Worked example: volume per atom and formation energy of crystals that contain zirconium

Below you will find 13 crystals that contain zirconium, together with their volume per atom and formation energy. These numbers were calculated using VASP and PBEsol. The mean atomic mass is included for comparison. It follows from the formula rather than from the calculations.

```
crystal,volume per atom (Å³),formation energy (eV/atom),mean atomic mass (u)
ZrHf4Al3 (P-6m2),19.470,-0.218,110.77
ZrHfNb4 (F-43m),19.327,0.049,106.89
ZrCu2PbSe4 (Pm),22.069,-0.629,92.67
ZrSn3Se8 (R-3m),26.178,-0.538,89.93
Zr3W2N5 (P-6m2),11.161,-1.180,71.14
ZrTaRuN3 (P-6),11.310,-0.683,69.21
ZrCo6SiGe5 (P-6m2),12.585,-0.463,64.31
ZrHf2MoO8 (P-42m),10.649,-3.128,56.01
KLaZrSnO6 (P-42c),13.459,-2.759,48.39
Zr3N4 (R-3m),12.055,-1.686,47.10
ZrCo2Si6 (P-3m1),14.366,-0.559,41.96
Zr3NbO8 (Amm2),10.908,-3.259,41.21
ZrTi2N3 (C2/c),10.212,-1.902,38.16
```

Of the crystals in the table, ZrSn3Se8 has the largest volume per atom, at 26.178 Å³, and ZrTi2N3 has the smallest, at 10.212 Å³. The formation energy and the volume per atom tend to rise together in this table, although not without exception. Compare ZrHfNb4 with ZrSn3Se8. Although ZrHfNb4 has the higher formation energy of the two (0.049 eV/atom and −0.538 eV/atom), its volume per atom of 19.327 Å³ is smaller than the 26.178 Å³ of ZrSn3Se8. We see this again for Zr3W2N5 and KLaZrSnO6. Here Zr3W2N5 has the higher formation energy, −1.180 eV/atom compared with −2.759 eV/atom for KLaZrSnO6. Even so, its volume per atom is smaller, at 11.161 Å³ as opposed to 13.459 Å³.